## Films that contain phosphorus: band gap and electron affinity

We look at the band gap and electron affinity of 11 films that contain phosphorus. The numbers are calculated, not measured. The method is MS2, and the program is GPAW. Structure relaxation was done separately, with PBE.

| crystal | crystal structure | film | band gap (eV) | electron affinity (eV) |
|---|---|---|---|---|
| Na3PSe4(100) | P-42_1c | 11.1 Å | 2.022 | 3.7 |
| Al2GaP3(11-20) | P3m1 | 3.9 Å | 2.520 | 3.7 |
| Al4GaAs2P3(100) | Imm2 | 7.9 Å | 1.651 | 4.2 |
| AlGa3As2P2(010) | Cm | 4.0 Å | 2.072 | 3.7 |
| B2PN(11-20) | R3m | 10.2 Å | 0.296 | 4.7 |
| Ga2AsP(100) | Pmn2_1 | 5.9 Å | 1.163 | 4.5 |
| AlGa2P3(010) | Imm2 | 11.7 Å | 1.449 | 4.4 |
| Al2AsP(11-20) | R3m | 17.9 Å | 1.344 | 4.4 |
| AlGaInP3(010) | Cm | 4.0 Å | 2.297 | 3.6 |
| Ga4As3P(010) | Cm | 6.0 Å | 0.482 | 4.8 |
| AlP(10-10) | wurtzite | 16.8 Å | 2.217 | 3.7 |

The band gap and the electron affinity tend to move in opposite directions. A larger band gap mostly comes with a smaller electron affinity. An exception appears with Al2GaP3(11-20) and AlGaInP3(010). Of the two, Al2GaP3(11-20) has the larger band gap: 2.520 eV versus 2.297 eV. Its electron affinity, however, is larger: 3.7 eV versus 3.6 eV.

The electron affinity is largest for Ga4As3P(010) (4.8 eV). It is smallest for AlGaInP3(010) (3.6 eV). Consider the 7 crystals that contain aluminium. Their electron affinity averages 4.0 eV. For all other crystals, the average is 4.4 eV.